### Maximum zone-centre phonon frequency without LO shift and mean nearest-neighbour distance of crystals of three elements

What follows are calculated maximum zone-centre phonon frequency without LO shift and mean nearest-neighbour distance for 10 crystals of three elements. I did the calculations in UPET at the PET-OMat-S+D3(BJ) level.

| crystal | max. phonon at Γ, no LO shift (cm⁻¹) | mean nearest-neighbour distance (Å) |
|---|---|---|
| ZrSiO4 (Cmmm) | 836 | 1.85 |
| ZnBeSe2 (P3m1) | 518 | 2.28 |
| TiSnS4 (P3m1) | 375 | 2.50 |
| In2AsP (P3m1) | 320 | 2.58 |
| LiAlBr4 (P-4m2) | 317 | 2.48 |
| AlGaBi2 (P-4m2) | 296 | 2.76 |
| GaInTe2 (P-6m2) | 269 | 2.70 |
| In5Sb2As3 (C2) | 214 | 2.69 |
| Ga2InSb3 (C222) | 211 | 2.69 |
| Bi4Se5S (C2/m) | 201 | 2.89 |

The spread in maximum zone-centre phonon frequency without LO shift is set by ZrSiO4, at 836 cm⁻¹, and Bi4Se5S, at 201 cm⁻¹. Where the mean nearest-neighbour distance is larger, the maximum zone-centre phonon frequency without LO shift is mostly lower. An exception I noticed is AlGaBi2: its mean nearest-neighbour distance of 2.76 Å is above the 2.69 Å of Ga2InSb3, but its maximum zone-centre phonon frequency without LO shift, 296 cm⁻¹, is higher than the 211 cm⁻¹ I get for Ga2InSb3. Among the 4 crystals that contain indium, the mean maximum zone-centre phonon frequency without LO shift is 254 cm⁻¹, compared with 424 cm⁻¹ for the remaining ones.